For 11 films that contain oxygen I calculated the density of states near the Fermi level and work function with r2SCAN, using VASP. The results are in the table. Before these runs, the structures had already been relaxed with PBE.

```
crystal,crystal structure,film,DOS within 0.2 eV of the Fermi level (states/eV per atom),work function (eV)
RhIrO4(100),Cmmm,9.6 Å,0.7,6.50
IrO2(100),rutile,4.5 Å,0.9,6.24
IrWO4(100),Cmmm,9.9 Å,0.6,5.73
Ca3Cu2Cl2O4(101),I4/mmm,7.6 Å,0.4,5.41
HfTa2NbO8(010),Imm2,3.5 Å,0.4,5.18
Hf3W3S2O10(010),–,"10 Å, S at the surface",0.6,4.34
CsO2(100),I4/mmm,11.2 Å,2.3,3.86
La2BiO2(100),I4/mmm,4.1 Å,0.4,3.64
HfWO4(010),–,"10 Å, O at the surface",0.7,3.40
Ti2O3(0001),R-3c,7.0 Å,1.3,3.33
Sr2CrO4(001),I4/mmm,12.7 Å,0.5,3.16
```

Across these crystals, knowing the density of states near the Fermi level told little about the work function.